Density and mean nearest-neighbour distance of crystals that contain cadmium: calculated values

We calculated the density and mean nearest-neighbour distance of 9 crystals that contain cadmium using PET-OMat-S as implemented in UPET 0.3.1. The table below collects the values. No calculation was needed for the mean atomic mass, which followed from each formula.

```
crystal,density (g/cm³),mean atomic mass (u),mean nearest-neighbour distance (Å)
Zn3Cd2TeS4 (Imm2),4.6,68,2.45
MgCdSiGeO6 (R3),5.7,33,1.90
MgCd3Co2O6 (P31m),5.5,48,2.04
Mg7CdSi4 (P-43m),2.5,33,2.75
MgCdSnO3 (Pmm2),4.6,51,2.04
Cd5TeSe2S2 (R-3m),6.4,91,2.83
In3Cd (P6_3/mmc),7.1,114,3.34
MgCdSe2 (Cm),4.3,74,2.62
MnCdTe2 (P-4m2),5.2,106,2.78
```

- No crystal in the table exceeded the mean nearest-neighbour distance of In3Cd, which came to 3.34 Å, and none fell below the 1.90 Å of MgCdSiGeO6.
- The mean nearest-neighbour distance and the mean atomic mass tended to go up together in this table.
- One exception was Mg7CdSi4 compared with MgCdSnO3. Its mean nearest-neighbour distance was larger, at 2.75 Å versus 2.04 Å, but its mean atomic mass, at 33 u, was lower than the 51 u of MgCdSnO3.